Crystals of two elements: density and volume per atom

For 10 crystals of two elements I ran PET-OMAD-S+D3(BJ) calculations in UPET 0.3.1. The table shows the resulting density and volume per atom. The mean atomic mass column comes straight from the chemical formula, not from the calculations.

```
crystal    structure  density (g/cm³)  mean atomic mass (u)  volume per atom (Å³)
GeO2            Pccn              3.7                 34.88                15.844
GeO2          P3_221              4.4                 34.88                13.076
SnC3           P-4m2              6.4                 38.69                 9.979
Ge3N4         P6_3/m              5.3                 39.13                12.205
GeC      zinc blende              6.0                 42.32                11.675
MgSe     zinc blende              3.4                 51.64                25.271
ZrS2        P4_2/nmc              4.4                 51.78                19.407
Cu2S           Pn-3m              4.7                 53.05                18.665
In2O3           C2/m              7.1                 55.53                12.999
SiGe2         Pmn2_1              4.5                 57.78                21.134
```

Crystals with a higher density mostly have a smaller volume per atom, though not in every case. It doesn't hold for every pair. For SiGe2 I get a density of 4.5 g/cm³ and a volume per atom of 21.134 Å³, for GeO2 (Pccn) a density of 3.7 g/cm³ and a volume per atom of 15.844 Å³, so SiGe2 has the higher density but its volume per atom is larger. Although SiGe2 has the larger volume per atom, it is the denser of the two because its atoms are heavier on average: 57.78 u against 34.88 u for GeO2 (Pccn). Of all the entries, MgSe comes out with the largest volume per atom (25.271 Å³), while the smallest volume per atom belongs to SnC3 (9.979 Å³).